## The formation energy, density, volume per atom and minimum direct gap of crystals of space group R-3 from calculation

Calculations with the unnamed plane-wave code at the r2SCAN level supply the formation energy, density, volume per atom and minimum direct gap of the 19 crystals of space group R-3 assembled in the table.

```
crystal	formation energy (eV/atom)	density (g/cm³)	volume per atom (Å³)	minimum direct gap (eV)
MgTiSe3	-1.283	4.62	22.24	0.909
AlGaSe3	-0.703	5.26	21.05	0.724
RbBiF6	-2.399	5.07	16.73	3.950
RbSbF6	-2.789	4.14	16.12	6.283
Ba2BiSbO6	-2.236	7.41	15.72	3.317
KSbO3	-1.779	4.51	15.39	3.799
RbAsF6	-2.657	3.79	15.03	6.646
ZrZnF6	-3.486	3.78	14.84	6.777
CaPbO3	-1.967	6.78	14.46	2.221
MgTiF6	-3.765	2.73	14.14	5.191
ZrCdO3	-2.716	6.29	13.28	3.956
LiBiO3	-1.295	7.05	12.43	1.949
Sc2O3	-3.776	3.72	12.30	4.688
CaGeO3	-2.453	4.61	11.58	5.096
Lu2CdSiO6	-2.956	8.47	11.49	4.340
LiNbO3	-2.767	4.41	11.14	4.430
CdSiO3	-2.214	6.05	10.34	3.246
TeSO6	-0.616	5.60	9.47	2.058
AlGaO3	-2.686	5.30	9.06	5.126
```

- Sc2O3 has the lowest formation energy in the table, -3.776 eV/atom, whereas that of TeSO6, -0.616 eV/atom, is the highest.
- Taken together, the entries show the formation energy falling as the minimum direct gap grows in most cases, so that a larger minimum direct gap mostly goes with a lower formation energy.
- One pair that goes against it is RbAsF6 and Sc2O3. Although RbAsF6 has the larger minimum direct gap, 6.646 eV compared with 4.688 eV, its formation energy of -2.657 eV/atom is higher than the -3.776 eV/atom of Sc2O3.
- The comparison of AlGaO3 with Lu2CdSiO6 also breaks the pattern: with 5.126 eV against 4.340 eV, AlGaO3 has the larger minimum direct gap of the two, while its formation energy (-2.686 eV/atom) is higher than that of Lu2CdSiO6 (-2.956 eV/atom).
- Replacing one element by the next heavier member of its group, as in RbAsF6 -2.657 eV/atom, RbSbF6 -2.789 eV/atom, RbBiF6 -2.399 eV/atom, does not shift the formation energy consistently in one direction.